**Crystals of three elements: density and mean nearest-neighbour distance**

For 10 crystals of three elements, the density and mean nearest-neighbour distance were calculated with PET-OMat-S using UPET, and the results are given below. The column for mean atomic mass follows from the formula of each crystal and does not depend on the calculations.

<table>
<tr><th>crystal</th><th>density (g/cm³)</th><th>mean nearest-neighbour distance (Å)</th><th>mean atomic mass (u)</th></tr>
<tr><td>NaAlO2 (R-3m)</td><td>3.5</td><td>2.059</td><td>20.49</td></tr>
<tr><td>Cs6InAs3 (P2_1/m)</td><td>4.4</td><td>3.298</td><td>113.70</td></tr>
<tr><td>Zn3CdSe4 (P3m1)</td><td>5.2</td><td>2.506</td><td>78.05</td></tr>
<tr><td>MgIn2O4 (spinel)</td><td>5.7</td><td>2.099</td><td>45.42</td></tr>
<tr><td>Ge3Sn2C3 (P3m1)</td><td>6.1</td><td>2.059</td><td>61.42</td></tr>
<tr><td>HfTiCu3 (P4mm)</td><td>9.3</td><td>2.634</td><td>83.40</td></tr>
<tr><td>NbCo2Mo (Cmmm)</td><td>9.4</td><td>2.658</td><td>76.68</td></tr>
<tr><td>Sc2Au2Sn (P4/mbm)</td><td>9.7</td><td>2.861</td><td>120.51</td></tr>
<tr><td>TaNbC (P2_1/m)</td><td>11.2</td><td>2.193</td><td>95.29</td></tr>
<tr><td>Cu2AgPt (Pmm2)</td><td>12.3</td><td>2.665</td><td>107.51</td></tr>
</table>

As a tendency, the mean nearest-neighbour distance increases with the mean atomic mass, so crystals with a higher mean atomic mass mostly show a larger mean nearest-neighbour distance. Compared with NbCo2Mo, TaNbC has a higher mean atomic mass (95.29 u against 76.68 u) but a smaller mean nearest-neighbour distance (2.193 Å against 2.658 Å), which runs against the trend.